# Band gaps for a set of crystals of four elements

This table holds calculated values for 6 crystals of four elements. It gives their band gaps. PBE0 in the unnamed plane-wave code was used. The geometries used here were relaxed with another method, rVV10. The column for mean atomic mass follows directly from each formula.

| crystal | structure | band gap (eV) | mean atomic mass (u) |
|---|---|---|---|
| WMo3Te6Se2 | Imm2 | 1.696 | 116.3 |
| SnBiSbTe4 | R3m | 1.069 | 137.1 |
| Ge2SnPbF8 | P1 | 5.559 | 51.9 |
| Al2B2AsN3 | Pmm2 | 2.556 | 24.1 |
| SnBiSbSe4 | R3m | 0.940 | 109.3 |
| Ga2B2AsN3 | Pmm2 | 2.386 | 34.8 |

The band gap and the mean atomic mass tend to move in opposite directions. A larger band gap mostly goes with a lower mean atomic mass. One exception is WMo3Te6Se2. It has a larger band gap than SnBiSbSe4 (1.696 eV against 0.940 eV), but a higher mean atomic mass (116.3 u against 109.3 u). The largest value of the band gap is 5.559 eV, for Ge2SnPbF8. The smallest is 0.940 eV, for SnBiSbSe4.